### Results for crystals that contain boron: effective electron mass and band gap

The following 14 crystals that contain boron are shown with effective electron mass and band gap. The calculations used GLLB-SC and were run in GPAW. The structures were not relaxed with the method used here. They were relaxed with PBEsol first.

| crystal | structure | electron mass (mₑ) | band gap (eV) |
|---|---|---|---|
| AlBP2 | R3m | 0.339 | 1.02 |
| GaBP2 | P-4m2 | 0.259 | 0.68 |
| BP | zinc blende | 0.312 | 1.81 |
| ScBO3 | R-3c | 1.525 | 7.85 |
| In3BP4 | P-43m | 0.273 | 1.02 |
| CuBS2 | I-42d | 0.429 | 3.05 |
| AlBP2 | P3m1 | 0.297 | 0.88 |
| B3SbAsP | P3m1 | 0.312 | 0.79 |
| AlBN2 | R3m | 0.452 | 5.44 |
| B3BiSbAs | P3m1 | 0.166 | 0.62 |
| BAs | zinc blende | 0.292 | 1.73 |
| AlBO3 | R-3c | 1.177 | 10.08 |
| BPO4 | I-4 | 0.606 | 11.64 |
| BPC2 | P222_1 | 0.414 | 1.16 |

Where the effective electron mass is larger, the band gap is mostly larger as well. Compare AlBP2 (R3m) and BAs. The effective electron mass is larger for AlBP2 (R3m) (0.339 mₑ) than for BAs (0.292 mₑ). The band gap is smaller for AlBP2 (R3m) (1.02 eV) than for BAs (1.73 eV). B3SbAsP and In3BP4 break the tendency too. B3SbAsP has the larger effective electron mass, 0.312 mₑ against 0.273 mₑ. Yet its band gap is smaller: 0.79 eV against 1.02 eV. The 3 crystals that contain oxygen have a mean band gap of 9.86 eV. The rest average 1.65 eV. BPO4 has the largest band gap in the table, 11.64 eV. B3BiSbAs has the smallest band gap, 0.62 eV.